On the distance to the site's neighbours, change in volume per atom and maximum gap near the Fermi level of point defects in crystals that contain nitrogen

The 7 point defects in crystals that contain nitrogen in the following table are characterised by their distance to the site's neighbours, change in volume per atom and maximum gap near the Fermi level, each value being the result of a calculation with LDA in SIESTA.

| crystal | crystal structure | defect | mean distance to neighbours (Å) | change in volume (%) | max. gap near the Fermi level (eV) |
|---|---|---|---|---|---|
| ZnSiN2 | R3m | 14.3% B | 1.4409 | -3.2 | 1.514 |
| BN | Fmm2 | O-doped, cell of 24 atoms | 1.4770 | -5.3 | 2.621 |
| SiGeN2O | P2_1 | 25% B | 1.5421 | -3.4 | 3.709 |
| GaAlN2 | P-4m2 | 12.5% Ge | 1.8945 | 0.4 | 3.047 |
| Al2InN3 | Cmc2_1 | 8.33% O | 1.9913 | 1.3 | 1.640 |
| Sc3Al2N5 | R-3m | 6.67% O | 2.1869 | -0.3 | 0.271 |
| YSc2In2N5 | R-3m | 6.67% C | 2.3424 | 0.7 | 0.348 |

The distance to the site's neighbours broadly follows the change in volume per atom, so that crystals whose change in volume per atom is larger tend to have a distance to the site's neighbours that is larger too. A departure from this tendency is seen for ZnSiN2 with 14.3% B and O-doped BN. Of the two, ZnSiN2 with 14.3% B has the larger change in volume per atom, -3.2 % compared with -5.3 %, whereas its distance to the site's neighbours, 1.4409 Å, is smaller than the 1.4770 Å of O-doped BN. The changes in volume per atom range from -5.3 % for O-doped BN up to 1.3 % for Al2InN3 with 8.33% O. Among the 3 crystals that contain aluminium, the change in volume per atom is 0.5 % on average, while the remaining crystals give a mean of -2.8 %.